Below are 6 crystals of space group Pm-3m that contain sulfur. Their density, maximum zone-centre phonon frequency without LO shift, lattice parameter a and minimum optical phonon frequency come from r2SCAN calculations carried out in the unnamed plane-wave code.

```
crystal  density (g/cm³)  max. phonon at Γ, no LO shift (cm⁻¹)   a (Å)  min. optical phonon at Γ (cm⁻¹)
La4Se3S              6.2                                210.79  6.0555                               72
Lu3ScS4              7.7                                311.53  5.3304                               72
Sc4Se3S              4.7                                257.16  5.4007                               59
Lu3PbS4              8.5                                241.62  5.5273                               34
In4Se3S              6.1                                152.11  5.8154                               22
Zr4Se3S              6.6                                231.29  5.4164                             -157
```

The lattice parameter a ranges from 5.3304 Å for Lu3ScS4 to 6.0555 Å for La4Se3S. The maximum zone-centre phonon frequency without LO shift and the lattice parameter a tend to move in opposite directions: a higher maximum zone-centre phonon frequency without LO shift usually means a smaller lattice parameter a. For La4Se3S and In4Se3S, the maximum zone-centre phonon frequency without LO shift is 210.79 cm⁻¹ and 152.11 cm⁻¹, and the lattice parameter a is 6.0555 Å and 5.8154 Å. Here the crystal with the higher maximum zone-centre phonon frequency without LO shift has the larger lattice parameter a, against the tendency. Negative numbers in the phonon table are not real frequencies but imaginary ones. Their presence shows that the crystal is unstable in this form.